Calculations with HSE06@PBE in GPAW gave the band gaps listed here for 8 crystals of space group Pmmn. The structures had been relaxed beforehand with r2SCAN. The mean atomic mass was not a calculated result but followed from the formula.

| crystal | mean atomic mass (u) | band gap (eV) |
|---|---|---|
| RbAlF4 | 31 | 9.56 |
| ZrHfO4 | 56 | 6.29 |
| RbNaO2 | 35 | 3.71 |
| CsRbO2 | 63 | 3.43 |
| MgSnO2 | 44 | 2.43 |
| K3AuGe4 | 76 | 1.19 |
| LiSbSe2 | 72 | 0.57 |
| NaSbSe2 | 76 | 0.44 |

For band gap, the extremes were RbAlF4 at 9.56 eV and NaSbSe2 at 0.44 eV. A larger band gap tended to go with a lower mean atomic mass. One exception was ZrHfO4: its band gap was larger than that of RbNaO2 (6.29 eV against 3.71 eV), yet its mean atomic mass was higher (56 u against 35 u). Taken as a group, the 3 crystals that contain rubidium averaged 5.57 eV in band gap, the remaining ones 2.18 eV.